## Crystals of space group P6_3/mmc, computed densities of states near the Fermi level

The table below lists the densities of states near the Fermi level of 10 crystals of space group P6_3/mmc, calculated with PBE in FLEUR. Prior to these calculations, all structures had been relaxed using PBEsol. Unlike the other columns, the mean atomic mass is not obtained from the calculations but from the composition.

| crystal | mean atomic mass (u) | DOS within 0.2 eV of the Fermi level (states/eV per atom) |
|---|---|---|
| TiNb2C | 61 | 1.13 |
| Co2Ge | 63 | 1.02 |
| ZrNb2C | 72 | 1.01 |
| NiHg3 | 165 | 0.55 |
| Zr2HfC | 93 | 0.52 |
| Cd2Bi | 145 | 0.46 |
| Nb2SnC | 79 | 0.43 |
| Zr2InC | 77 | 0.28 |
| Zr2CS | 57 | 0.20 |
| SrCuP | 61 | 0.11 |

Comparing the density of states near the Fermi level with the mean atomic mass across the table reveals no clear pattern.